### Computed ionisation energy, minimum direct gap, surface energy and electron affinity across films that contain indium

We report the ionisation energy, minimum direct gap, surface energy and electron affinity of 9 films that contain indium. The values were obtained from PBE calculations in Quantum ESPRESSO.

```
crystal,crystal structure,film,ionisation energy (eV),minimum direct gap (eV),surface energy (J/m²),electron affinity (eV)
GaInBi2(11-20),P3m1,7.0 Å,4.45,0.7,0.221,4.09
GaIn2Sb3(100),I-4m2,9.2 Å,4.54,0.5,0.360,4.04
Ga2In3As5(010),Cm,4.2 Å,5.14,1.6,0.369,3.65
AlGaIn2Sb4(11-20),R3m,11.4 Å,4.60,0.6,0.380,4.05
Ga2In3As4P(11-20),R3m,8.4 Å,4.99,1.0,0.458,4.02
Ga4InAs2P3(11-20),R3m,8.0 Å,5.17,1.4,0.538,3.93
AlGaInP3(11-20),P3m1,4.0 Å,5.71,2.1,0.542,3.68
YSc2In2N5(010),Imm2,7.0 Å,3.92,1.2,0.896,2.71
InAlN2(11-20),R3m,8.3 Å,5.10,0.8,1.359,4.35
```

A larger electron affinity generally goes with a smaller minimum direct gap, although not in every case. InAlN2(11-20) and GaIn2Sb3(100) run against this tendency. InAlN2(11-20) has the larger electron affinity of the two (4.35 eV against 4.04 eV), yet its minimum direct gap is larger (0.8 eV against 0.5 eV). The largest minimum direct gap in the table belongs to AlGaInP3(11-20), at 2.1 eV, and the smallest minimum direct gap to GaIn2Sb3(100), at 0.5 eV.